Densities of states near the Fermi level for a set of crystals of three elements

This table gives calculated densities of states near the Fermi level for 18 crystals of three elements. The method is WC, and the calculations were done in FLEUR MaX-R8.1. The crystal structures were relaxed beforehand with PBE. The mean atomic mass is not a calculated result. It follows from the chemical formula.

```
crystal	DOS within 0.2 eV of the Fermi level (states/eV per atom)	mean atomic mass (u)
InBP2 (R3m)	0.071	47
Hf3CN2 (P-3m1)	0.274	96
TiGa3N4 (Pm-3m)	0.276	39
SrZnSi3 (I4mm)	0.316	47
CuPtSn2 (Pnnm)	0.395	124
Ta2NbP3 (P-6)	0.401	91
BaGa4Au3 (P4/mmm)	0.426	126
TaMoC2 (R-3m)	0.448	75
AlGaO3 (cubic perovskite)	0.449	29
LaCu3Sn2 (P6/mmm)	0.512	94
GaMo6Sb (Pm-3)	0.512	96
Ta2AlCu (Pmmm)	0.545	113
FeCo2Te4 (C2/m)	0.706	98
Ti3C2F (P-4m2)	0.847	31
V6SnSb (Pm-3)	0.970	68
FeCoNi2 (F-43m)	1.145	58
Eu3BiP (P-6m2)	1.280	139
Nb6AlSb (Pm-3)	1.386	88
```

The density of states near the Fermi level is highest for Nb6AlSb, at 1.386 states/eV per atom, and lowest for InBP2, at 0.071 states/eV per atom. Sorted by density of states near the Fermi level, the crystals show no orderly pattern in their mean atomic masses. Crystals that contain antimony, 3 in all, average 0.956 states/eV per atom in density of states near the Fermi level, against 0.539 states/eV per atom for the rest. Hf3CN2 and TiGa3N4 have nearly the same density of states near the Fermi level, 0.274 states/eV per atom and 0.276 states/eV per atom, but clearly different mean atomic masses: 96 u and 39 u.